### Computed band gap and electron affinity of sheets that contain chlorine

The following 9 sheets that contain chlorine were calculated with r2SCAN+D3(BJ). The program was GPAW 26.7.0. The table shows their band gap and electron affinity. The structures used here come from an earlier relaxation with PBE+D3(BJ).

```
crystal                            form  band gap (eV)  electron affinity (eV)
CuCl2                          2 layers          0.744                    6.39
Al2PCl                     single layer          0.943                    5.35
CdCl2                          3 layers          4.279                    4.08
CaCdCl4                        2 layers          4.613                    3.81
ZnCdCl4                        3 layers          4.494                    3.69
ZnCl2                          5 layers          4.513                    3.52
MgZnCl4                        2 layers          5.190                    3.09
Mg2ZnCl6                   single layer          5.804                    2.65
CaCl2     parallel, Cl over a deeper Cl          6.097                    2.34
```

Of all entries, CaCl2 has the largest band gap (6.097 eV). At the other end stands CuCl2, with 0.744 eV. An inverse trend is visible. Crystals with a larger electron affinity mostly show a smaller band gap. Not every pair follows this. CaCdCl4 has an electron affinity of 3.81 eV, and ZnCdCl4 one of 3.69 eV. The band gap of CaCdCl4 is larger, however, at 4.613 eV compared with 4.494 eV.